Band gap, density and volume per atom of crystals of space group P-43m

This table lists the band gap, density and volume per atom of 8 crystals of space group P-43m. We calculate all values with PBE+D3(BJ) in CP2K.

<table>
<tr><th>crystal</th><th>band gap (eV)</th><th>density (g/cm³)</th><th>volume per atom (Å³)</th></tr>
<tr><td>Mg3ZnO4</td><td>2.6</td><td>3.44</td><td>12.197</td></tr>
<tr><td>AlGa3P4</td><td>1.7</td><td>3.67</td><td>20.361</td></tr>
<tr><td>GaIn3P4</td><td>0.7</td><td>4.58</td><td>24.369</td></tr>
<tr><td>GaIn3As4</td><td>0.0</td><td>5.41</td><td>27.395</td></tr>
<tr><td>Ca4GeBr4</td><td>0.4</td><td>2.92</td><td>34.912</td></tr>
<tr><td>Sr4H7F</td><td>1.5</td><td>3.18</td><td>16.408</td></tr>
<tr><td>Sn7C</td><td>0.0</td><td>5.79</td><td>30.217</td></tr>
<tr><td>GaIn3N4</td><td>0.0</td><td>6.60</td><td>14.787</td></tr>
</table>

In most cases, a crystal whose density is higher has a smaller band gap. The tendency does not hold for AlGa3P4 and Ca4GeBr4. Although AlGa3P4 has a higher density (3.67 g/cm³, against 2.92 g/cm³ for Ca4GeBr4), its band gap of 1.7 eV is larger than the 0.4 eV of Ca4GeBr4. The 3 crystals that contain indium have a mean density of 5.53 g/cm³. The others average 3.80 g/cm³. The series GaIn3N4 6.60 g/cm³, GaIn3P4 4.58 g/cm³, GaIn3As4 5.41 g/cm³, in which one element descends its group, shows no consistent rise or fall in the density. The density ranges from 2.92 g/cm³ for Ca4GeBr4 to 6.60 g/cm³ for GaIn3N4.